Listed: density of states near the Fermi level, maximum shift of a host atom and outward shift of the neighbours of 10 point defects in crystals that contain tin, computed with rVV10 in the unnamed code.

| crystal | crystal structure | defect | DOS within 0.4 eV of the Fermi level (states/eV per atom) | max. shift of a host atom (Å) | mean outward shift of neighbours (Å) |
|---|---|---|---|---|---|
| VSnTe4 | P2/m | V vacancy, cell of 23 atoms | 0.718 | 0.630 | −0.1 |
| Sn3Te4 | R-3m | Te-on-Sn antisite (site 2 of 2), cell of 28 atoms | 0.513 | 0.070 | 0.0 |
| MoSnSe2S2 | P3m1 | Mo vacancy (site 2 of 2), cell of 35 atoms | 0.445 | 0.402 | 0.2 |
| TaSn4S10 | P-3m1 | Sn vacancy (site 2 of 2), cell of 44 atoms | 0.432 | 0.216 | −0.1 |
| Hf2TaSnS8 | P3m1 | S vacancy (site 7 of 8), cell of 47 atoms | 0.325 | 0.052 | 0.0 |
| WSnTeSeS2 | P3m1 | Te-on-Se antisite, cell of 24 atoms | 0.313 | 0.581 | 0.2 |
| Ta2Sn3Se10 | C2/m | Se-on-Sn antisite (site 2 of 2), cell of 30 atoms | 0.306 | 0.057 | 0.0 |
| TiPt2SnSe8 | P3m1 | Sn-on-Pt antisite (site 1 of 2), cell of 36 atoms | 0.293 | 0.185 | 0.2 |
| Nb2Sn2SeS7 | P3m1 | Nb vacancy (next to 3 S and 3 Se), cell of 35 atoms | 0.291 | 0.505 | 0.2 |
| GeSn5C4 | R3m | Sn vacancy (site 5 of 5), cell of 29 atoms | 0.263 | 0.327 | 0.3 |

The V vacancy in VSnTe4 has the highest density of states near the Fermi level in the table, at 0.718 states/eV per atom. The Sn vacancy in GeSn5C4 has the lowest, at 0.263 states/eV per atom. Where the outward shift of the neighbours is larger, the density of states near the Fermi level is usually lower.

Compare the Mo vacancy in MoSnSe2S2 (outward shift of the neighbours 0.2 Å, density of states near the Fermi level 0.445 states/eV per atom) with the Se-on-Sn antisite in Ta2Sn3Se10 (outward shift of the neighbours 0.0 Å, density of states near the Fermi level 0.306 states/eV per atom). The Mo vacancy in MoSnSe2S2 has the larger outward shift of the neighbours, yet the higher density of states near the Fermi level. A further exception is found for the Te-on-Sn antisite in Sn3Te4 and the Sn vacancy in TaSn4S10: the Te-on-Sn antisite in Sn3Te4 has the larger outward shift of the neighbours (0.0 Å against −0.1 Å), yet its density of states near the Fermi level is higher than that of the Sn vacancy in TaSn4S10 (0.513 states/eV per atom against 0.432 states/eV per atom). The mean density of states near the Fermi level is 0.515 states/eV per atom for the 3 crystals that contain tellurium and 0.336 states/eV per atom for all others.